For 16 crystals that contain gallium, the table lists effective hole mass, volume per atom and effective electron mass. These are calculated values, obtained with PBEsol in the unnamed plane-wave code.

```
crystal,hole mass (mₑ),volume per atom (Å³),electron mass (mₑ)
YAlGaInO6 (R3),2.150,10.672,0.32
YGa2In3N6 (P3m1),1.217,11.823,0.25
GaBiO3 (R32),1.141,12.868,0.45
Al2GaInCu4O8 (C2/m),1.051,11.072,0.56
ScAl2Ga3N6 (P3m1),0.812,11.525,0.25
YScGaN3 (P3m1),0.615,11.581,0.35
Ga3AlN4 (Pm),0.573,11.146,0.21
Sc2Al2Ga2InN7 (Imm2),0.481,10.165,0.52
Al2GaIn2N5 (R3m),0.358,12.594,0.12
Al2Ga4AsP5 (Pmm2),0.233,20.623,0.36
Al3Ga2InAs4P2 (P1),0.189,22.684,0.09
GaInP2 (Pmn2_1),0.172,22.606,0.08
Al3Ga2As5 (R3m),0.155,22.775,0.07
Ga5AsP3N (Imm2),0.150,18.528,0.07
Al2GaSb2P (I-4m2),0.143,25.758,0.08
Ga7As5P2 (R3m),0.111,21.903,0.05
```

Of all the crystals here, Al2GaSb2P has the largest volume per atom (25.758 Å³) and Sc2Al2Ga2InN7 the smallest (10.165 Å³). In most cases a larger effective hole mass goes with a smaller volume per atom, although there are exceptions. There are exceptions, such as YGa2In3N6 compared with Sc2Al2Ga2InN7. The effective hole mass is larger for YGa2In3N6, at 1.217 mₑ rather than 0.481 mₑ, and yet the volume per atom is larger, at 11.823 Å³ rather than 10.165 Å³. Averaged over the 6 crystals that contain phosphorus, the volume per atom is 22.017 Å³. For the others it is 12.622 Å³.